Crystals that contain bromine: calculated minimum direct gaps

We calculated the minimum direct gaps of 7 crystals that contain bromine with rSCAN, using VASP 6.6.1, and collect the results in the table below. The geometries underlying these results were relaxed with r2SCAN in a preceding step. The mean atomic mass listed in the table is not a calculated quantity but follows directly from the chemical formula.

| crystal | structure | minimum direct gap (eV) | mean atomic mass (u) |
|---|---|---|---|
| Rb2SnBr6 | Fm-3m | 1.6 | 85 |
| K2SeBr6 | Fm-3m | 2.2 | 71 |
| Ca2BrN | R-3m | 2.8 | 44 |
| KAgBr2 | P-3m1 | 2.9 | 77 |
| KInBr2 | P-3m1 | 3.1 | 78 |
| Cs2NaYBr6 | Fm-3m | 4.7 | 86 |
| KNaBr2 | P-3m1 | 4.8 | 55 |

Among the crystals considered, KNaBr2 has the largest minimum direct gap (4.8 eV), whereas Rb2SnBr6 has the smallest minimum direct gap (1.6 eV). The mean atomic mass and the minimum direct gap vary largely independently of one another in the present data.